Basal-plane thermal expansion coefficient at 300 K and transverse speed of sound of crystals of space group P-3m1: calculated values

The basal-plane thermal expansion coefficient at 300 K and transverse speed of sound of 11 crystals of space group P-3m1 have been calculated with PBEsol, using VASP. The results are collected in the following table.

```
crystal   basal-plane thermal expansion coefficient at 300 K (×10⁻⁶/K)  transverse speed of sound (km/s)
YSc2N3                                                             8.5                              5.40
Al3Ni2                                                            10.6                              4.35
BaMg2P2                                                           10.7                              3.43
SrZn2N2                                                           11.0                              3.66
CaCd2P2                                                           11.1                              2.75
CaMg2As2                                                          11.7                              3.32
SrMg2Sb2                                                          11.9                              2.52
Mg2SnS3                                                           13.0                              3.28
MgPb2Se3                                                          15.9                              1.99
Al2Ni                                                             16.3                              3.40
SnPb2S3                                                           22.8                              2.19
```

Of all entries, YSc2N3 has the highest transverse speed of sound, at 5.40 km/s, while MgPb2Se3 has the lowest, at 1.99 km/s. Crystals with a higher transverse speed of sound tend to have a smaller basal-plane thermal expansion coefficient at 300 K. Against the trend, a higher transverse speed of sound is found for Al2Ni than for CaCd2P2 (3.40 km/s and 2.75 km/s), whereas the basal-plane thermal expansion coefficient at 300 K of Al2Ni is larger: 16.3 ×10⁻⁶/K, compared with 11.1 ×10⁻⁶/K.